**Density and mean nearest-neighbour distance of selected crystals of space group Pm-3m**

For 11 crystals of space group Pm-3m I calculated density and mean nearest-neighbour distance with MACE-MPA-0. The runs were done in MACE, and the results are in the table. Mean atomic mass comes from the formula alone, not from the calculations.

```
crystal      density (g/cm³)  mean atomic mass (u)  mean nearest-neighbour distance (Å)
HgPd3C                12.148                   106                               2.2597
PdCu3N                 8.889                    62                               2.0971
Fe13Sn3                8.465                    68                               2.5257
Ni4N                   8.237                    50                               1.9967
Co4N                   8.233                    50                               1.9995
Cr3CuN                 7.296                    47                               2.0356
CaZr8Pb7O24            7.289                    65                               2.2715
CdPb3S4                6.940                   108                               2.9544
BaCd3Te4               6.101                   123                               3.2240
Ge4TeS3                4.838                    64                               2.8047
Ti3AlB                 3.988                    36                               2.2886
```

The largest mean nearest-neighbour distance in the table belongs to BaCd3Te4 (3.2240 Å), the smallest to Ni4N (1.9967 Å). As a rule, mean nearest-neighbour distance and mean atomic mass go up together here: a larger mean nearest-neighbour distance mostly comes with a higher mean atomic mass. Ge4TeS3 goes against this: its mean nearest-neighbour distance is larger than that of HgPd3C (2.8047 Å against 2.2597 Å), yet its mean atomic mass is lower (64 u against 106 u).